### Survey of density and formation energy in crystals of four elements

We ran PBEsol calculations in ABINIT 10.8.3 for 13 crystals of four elements. The table gives the resulting density and formation energy for each of them.

| crystal | density (g/cm³) | formation energy (eV/atom) |
|---|---|---|
| HfTiPb2O6 (Imm2) | 9.346 | -2.489 |
| TaSiSnC (Pmm2) | 8.533 | 0.527 |
| LaNiBN (P4/nmm) | 7.308 | -1.047 |
| NbMoSiC (P-6m2) | 7.253 | -0.438 |
| BaTi2SnO6 (Fm-3m) | 6.095 | -2.753 |
| BeCdTeSe (P3m1) | 5.458 | -0.324 |
| Sc3AlInN5 (Imm2) | 5.271 | -1.430 |
| In4SbAsP2 (Pmm2) | 5.271 | -0.136 |
| Ga6SbAs4P (P3m1) | 5.198 | -0.260 |
| AlIn2Sb2P (I-4m2) | 4.974 | -0.103 |
| AlGaInAs3 (P3m1) | 4.924 | -0.290 |
| Sc2GaInS6 (P-6m2) | 3.590 | -1.126 |
| K3Mo2BrO7 (P6_3/mmc) | 3.451 | -2.060 |

Across this set, knowing the formation energy of a crystal says little about its density. HfTiPb2O6 stands out with the highest density in the table (9.346 g/cm³), and K3Mo2BrO7 has the lowest density (3.451 g/cm³). Of all the crystals, 5 contain indium. Their mean density is 4.806 g/cm³, against 6.580 g/cm³ for the remaining ones.